## Table of density of states near the Fermi level and work function for films with (001) faces

For this part of the report, 17 films with (001) faces were calculated with WC in SIESTA, and their density of states near the Fermi level and work function are given in the table. Before these calculations, all structures had been relaxed with PBEsol.

```
crystal        crystal structure    film  DOS within 0.2 eV of the Fermi level (states/eV per atom)  work function (eV)
Pd2Pt3(001)                 C2/m   8.7 Å                                                      1.755                 5.0
CoNi4(001)                  C2/m   5.2 Å                                                      1.527                 4.4
AlCo(001)                  P2_13   6.8 Å                                                      1.371                 4.4
TaW2Mo(001)                 C2/c   4.5 Å                                                      1.181                 4.4
CoCu(001)                   P2/m  18.2 Å                                                      0.867                 5.0
TiSi(001)                   Pnma   9.9 Å                                                      0.838                 3.8
Fe2CoPt(001)                Cmcm   4.1 Å                                                      0.793                 4.8
MnS2(001)                   Pa-3  10.9 Å                                                      0.717                 4.8
AlMoB(001)                  Cmcm   6.2 Å                                                      0.681                 4.2
TaW2(001)                   Fmmm  13.5 Å                                                      0.591                 4.6
ZrNbP(001)                  Pnma  16.5 Å                                                      0.511                 3.6
NiSbSe(001)                P2_13   9.0 Å                                                      0.448                 4.5
HfTa2Si6(001)               C222  13.3 Å                                                      0.436                 4.1
SrPtSi(001)                P2_13   6.5 Å                                                      0.416                 3.0
ZrN(001)               rock salt  11.4 Å                                                      0.325                 2.2
Ti3CN2(001)                 Immm   4.5 Å                                                      0.299                 2.9
HfC(001)               rock salt  18.4 Å                                                      0.116                 4.0
```

When the crystals were compared, those with a larger work function mostly also had a higher density of states near the Fermi level. The trend was broken by NiSbSe(001) and TiSi(001): although the work function of NiSbSe(001) (4.5 eV) was larger than that of TiSi(001) (3.8 eV), its density of states near the Fermi level (0.448 states/eV per atom) was lower than that of TiSi(001) (0.838 states/eV per atom). Fe2CoPt(001) and CoNi4(001) likewise went against the tendency. In our results Fe2CoPt(001) showed the larger work function (4.8 eV versus 4.4 eV) together with a lower density of states near the Fermi level (0.793 states/eV per atom versus 1.527 states/eV per atom). Averaged over the 4 crystals that contain cobalt, the work function was 4.7 eV. For the other crystals it was 3.9 eV.